# Films with (100) faces and their calculated density of states near the Fermi level and mean nearest-neighbour distance

We consider 12 films with (100) faces. Their density of states near the Fermi level and mean nearest-neighbour distance were calculated at the PBEsol level with Quantum ESPRESSO and are listed in the table.

| crystal | crystal structure | film | DOS within 0.2 eV of the Fermi level (states/eV per atom) | mean nearest-neighbour distance (Å) |
|---|---|---|---|---|
| CoP(100) | Pnma | 10.0 Å | 0.552 | 2.17 |
| Al2Cu(100) | I4/mcm | 12.0 Å | 0.378 | 2.49 |
| TiSi2(100) | Fddd | 6.0 Å | 0.707 | 2.47 |
| Co3BP2(100) | – | 8 Å, B at the surface | 0.613 | 2.10 |
| Cu3Si(100) | I4/mmm | 7.2 Å | 0.260 | 2.42 |
| RhRu(100) | C2 | 12.6 Å | 1.143 | 2.59 |
| BaNbMnAs2(100) | I-4m2 | 4.0 Å | 0.517 | 2.60 |
| La2InNi2(100) | P4/mbm | 11.3 Å | 0.771 | 2.68 |
| MnCoSi(100) | Pnma | 8.4 Å | 0.729 | 2.28 |
| BaCoNiAs2(100) | I-4m2 | 7.9 Å | 0.669 | 2.47 |
| ZrSi(100) | Pnma | 10.4 Å | 0.544 | 2.56 |
| In2Hg(100) | I4/mmm | 6.8 Å | 0.515 | 3.04 |

The mean nearest-neighbour distance does not follow the density of states near the Fermi level in any evident way here. Of all entries, RhRu(100) shows the highest density of states near the Fermi level and Cu3Si(100) the lowest, at 1.143 states/eV per atom and 0.260 states/eV per atom respectively.